## Table of change in volume per atom and distance to the site's neighbours for point defects in crystals that contain silicon

We calculate the change in volume per atom and distance to the site's neighbours of 9 point defects in crystals that contain silicon with PET-OMAD-S, using UPET, and collect the results below.

| crystal | crystal structure | defect | change in volume (%) | mean distance to neighbours (Å) |
|---|---|---|---|---|
| Si2Ge3 | Cm | 25% B | −8.6 | 2.10 |
| SrSiO3 | cubic perovskite | Ca-doped, cell of 40 atoms | −0.8 | 2.55 |
| Si7Ge | Pm | 3.57% P | −0.5 | 2.34 |
| Si2Ge3Sn | P3m1 | Ga-doped, cell of 24 atoms | 0.3 | 2.44 |
| MoSiC2 | R3m | 14.3% Ta | 0.9 | 2.09 |
| Ti4Si7Ge | C2 | 8.33% Hf | 1.3 | 2.73 |
| PdSi | Pnma | Sb-doped, cell of 32 atoms | 2.3 | 2.71 |
| BaCuSi2P3 | P2_1/m | Pb-doped, cell of 28 atoms | 3.5 | 2.65 |
| Si | Ia-3 | 6.25% Bi | 4.5 | 2.73 |

Crystals with a larger change in volume per atom mostly have a larger distance to the site's neighbours as well. MoSiC2 with 14.3% Ta and Ca-doped SrSiO3 go the other way. MoSiC2 with 14.3% Ta has the larger change in volume per atom, 0.9 % against −0.8 %, and still its distance to the site's neighbours is smaller, 2.09 Å against 2.55 Å. The mean change in volume per atom is −1.9 % over the 4 crystals that contain germanium and 2.1 % over the others.